Computed minimum direct gaps for a set of crystals of space group Imma

For 16 crystals of space group Imma, the minimum direct gaps were calculated with r2SCAN in VASP and are given in the table. Before these calculations, each structure was relaxed with PBEsol. No calculation lies behind the mean atomic mass. The formula fixes it.

```
crystal	minimum direct gap (eV)	mean atomic mass (u)
LaAlO3	4.396	42.8
LaYHf2O7	4.375	63.3
SrZrO3	4.277	45.4
MgGa2O4	3.399	32.5
Mg2TiO4	3.182	22.9
CdAl2O4	2.825	32.9
ScAlGaInN4	2.660	39.1
SnO2	2.469	50.2
CdTiO3	2.449	41.7
Hf2SiN4	1.808	63.0
ZnCdGeO4	1.496	44.9
Sc2AlInN4	1.378	36.0
LaTiNO2	1.302	46.6
WO3	1.023	58.0
HfSnS4	0.709	70.9
TiCoCuO4	0.669	33.5
```

The largest minimum direct gap in the table belongs to LaAlO3 (4.396 eV), the smallest to TiCoCuO4 (0.669 eV). Knowing the minimum direct gap of a crystal in this table says little about its mean atomic mass. LaAlO3 (minimum direct gap 4.396 eV) and LaYHf2O7 (minimum direct gap 4.375 eV) are close in minimum direct gap but differ clearly in mean atomic mass, 42.8 u against 63.3 u. Averaged over the 3 crystals that contain lanthanum, the minimum direct gap is 3.358 eV. For the remaining crystals it is 2.180 eV.